### Calculated values: mean nearest-neighbour distance, elastic constant C44, transverse speed of sound and shear modulus of crystals that contain strontium

Below are 8 crystals that contain strontium with their mean nearest-neighbour distance, elastic constant C44, transverse speed of sound and shear modulus. The values come from calculations with PET-MAD-S 1.6, run in UPET 0.3.1.

| crystal | mean nearest-neighbour distance (Å) | C44 (GPa) | transverse speed of sound (km/s) | shear modulus (GPa) |
|---|---|---|---|---|
| SrAl2Ga2 (P-3m1) | 2.71 | 29 | 2.20 | 19 |
| SrSi2 (P4_332) | 2.68 | 41 | 2.72 | 25 |
| SrMgSi (P-6m2) | 2.92 | 22 | 3.05 | 26 |
| SrCaPt10 (P6/mmm) | 2.75 | 74 | 2.19 | 75 |
| SrMoO3 (cubic perovskite) | 2.15 | 63 | 3.54 | 77 |
| Sr2LuVO6 (P4/mmm) | 2.11 | 55 | 3.61 | 82 |
| Sr2VInO6 (P4/mmm) | 2.09 | 69 | 3.91 | 87 |
| SrTiO3 (cubic perovskite) | 2.11 | 114 | 4.74 | 115 |

Where the transverse speed of sound is higher, the mean nearest-neighbour distance is mostly smaller. This does not hold for SrMgSi and SrAl2Ga2. SrMgSi has the higher transverse speed of sound of the two, 3.05 km/s against 2.20 km/s. Its mean nearest-neighbour distance of 2.92 Å is larger than the 2.71 Å of SrAl2Ga2.